Crystals of space group R-3m: density and volume per atom

The table lists the density and volume per atom of 10 crystals of space group R-3m, calculated with PET-OMat-S in UPET 0.3.1.

```
crystal    density (g/cm³)  volume per atom (Å³)
NaN3                  1.78                15.203
CdPbTe2               7.45                32.028
NiRuGe4               7.52                16.571
B6P                   2.59                 8.764
LiTiO2                3.91                 9.207
Zr2Hf3O10             8.84                10.988
NaInS2                3.88                21.611
LaY                   5.49                34.471
AlGaFe3               6.48                13.533
Ge3Sn2                5.24                28.832
```

The density ranges from 1.78 g/cm³ for NaN3 to 8.84 g/cm³ for Zr2Hf3O10. Density and volume per atom show no systematic correlation here. For a crystal, density is the ratio of the mean atomic mass to the volume per atom. In units of u and Å³, multiplying this ratio by 1.6605 yields g/cm³. Despite similar density (7.45 g/cm³ for CdPbTe2, 7.52 g/cm³ for NiRuGe4), the volume per atom differs markedly: 32.028 Å³ against 16.571 Å³.